With vdW-DF-C09 in SIESTA, the formation energy, mean nearest-neighbour distance and density were calculated for 10 crystals that contain gallium, and the table collects the results. No calculation is needed for the mean atomic mass, which follows from the formula.

| crystal | structure | formation energy (eV/atom) | mean nearest-neighbour distance (Å) | density (g/cm³) | mean atomic mass (u) |
|---|---|---|---|---|---|
| LaGa2 | Imma | −0.67 | 2.820 | 6.9 | 92.8 |
| GaSe | P6_3mc | −0.59 | 2.473 | 5.0 | 74.3 |
| GaBP2 | P3m1 | −0.15 | 2.096 | 3.7 | 35.6 |
| YSc2Ga2N5 | I4mm | −1.49 | 2.126 | 5.6 | 38.8 |
| GaBP2 | R3m | −0.16 | 2.087 | 3.7 | 35.6 |
| Ga4Te2SeS | P3m1 | −0.45 | 2.511 | 5.0 | 80.6 |
| CaGa2P2 | P6_3/mmc | −0.72 | 2.529 | 3.8 | 48.3 |
| Ga2Te5 | I4/m | −0.22 | 2.736 | 6.0 | 111.1 |
| NaGaO2 | R-3m | −2.04 | 2.121 | 4.9 | 31.2 |
| GaSb | R-3m | −0.04 | 2.580 | 5.4 | 95.7 |

Where the mean atomic mass is higher, the mean nearest-neighbour distance is mostly larger too. A counterexample is GaBP2 (R3m), whose mean atomic mass of 35.6 u is higher than the 31.2 u of NaGaO2, while its mean nearest-neighbour distance, 2.087 Å, is smaller than the 2.121 Å found for NaGaO2. In the table, the largest mean nearest-neighbour distance belongs to LaGa2 (2.820 Å) and the smallest mean nearest-neighbour distance to GaBP2 (R3m) (2.087 Å).